### Calculated surface energy and mean nearest-neighbour distance of films that contain nickel

The table lists the surface energy and mean nearest-neighbour distance of 13 films that contain nickel. All values were calculated with PET-OMat-S in UPET.

```
crystal         crystal structure    film  surface energy (J/m²)  mean nearest-neighbour distance (Å)
FeNiB2(010)                P2_1/m   4.5 Å                    2.8                                 1.93
NiAs2(001)                   Pnnm   5.4 Å                    1.0                                 2.28
Ni2Si(001)                   Pnma   7.0 Å                    2.1                                 2.30
Ni7RuSi4(100)                C2/m  10.1 Å                    1.8                                 2.30
CoNiSiGe(010)              Pmn2_1   5.3 Å                    1.8                                 2.34
NiPdRuSi6(100)               I4mm   5.9 Å                    1.2                                 2.37
CoNi(110)                  P4/mmm   6.9 Å                    2.5                                 2.41
Ni4Pt3(100)                  C2/m   5.3 Å                    2.4                                 2.44
MnCoNi2(110)                 Pmmm   8.3 Å                    2.0                                 2.44
FeNi3(100)                   Pmmn   8.0 Å                    2.1                                 2.46
FeNi(110)                  P4/mmm  10.5 Å                    2.5                                 2.48
ZnNi(110)                  P4/mmm   7.5 Å                    1.6                                 2.48
LaZnNi(10-10)               P-62m  12.6 Å                    1.0                                 2.70
```

The mean nearest-neighbour distance ranges from 1.93 Å for FeNiB2(010) to 2.70 Å for LaZnNi(10-10). No clear link between the mean nearest-neighbour distance and the surface energy appears in this table. Compare NiAs2(001) with Ni2Si(001). Their mean nearest-neighbour distance is close, at 2.28 Å and 2.30 Å. Their surface energy is clearly different, at 1.0 J/m² and 2.1 J/m².